Below are 6 films that contain gold. For each, the mean nearest-neighbour distance and surface energy are given. The values come from EAM calculations in LAMMPS 22 Jul 2025.

```json
[
  {"crystal": "MgAu(110)", "crystal structure": "CsCl type", "film": "4.7 Å", "mean nearest-neighbour distance (Å)": 2.80, "surface energy (J/m²)": 0.41},
  {"crystal": "AgAu3(100)", "crystal structure": "I4/mmm", "film": "6.1 Å", "mean nearest-neighbour distance (Å)": 2.79, "surface energy (J/m²)": 1.03},
  {"crystal": "TiAu4(100)", "crystal structure": "I4/m", "film": "6.5 Å", "mean nearest-neighbour distance (Å)": 2.75, "surface energy (J/m²)": 1.18},
  {"crystal": "Au3Pd2(100)", "crystal structure": "C2/m", "film": "8.1 Å", "mean nearest-neighbour distance (Å)": 2.73, "surface energy (J/m²)": 1.33},
  {"crystal": "Au3Pt(111)", "crystal structure": "Cu3Au type", "film": "4.7 Å", "mean nearest-neighbour distance (Å)": 2.66, "surface energy (J/m²)": 0.53},
  {"crystal": "Cu4Au(10-11)", "crystal structure": "R-3m", "film": "9.2 Å", "mean nearest-neighbour distance (Å)": 2.52, "surface energy (J/m²)": 1.42}
]
```

Of all entries, Cu4Au(10-11) has the highest surface energy: 1.42 J/m². At the other end is MgAu(110), with 0.41 J/m². There is a negative tendency. Where the surface energy is higher, the mean nearest-neighbour distance is mostly smaller. An exception: TiAu4(100) has a higher surface energy than Au3Pt(111) (1.18 J/m² against 0.53 J/m²). Its mean nearest-neighbour distance is larger all the same (2.75 Å against 2.66 Å).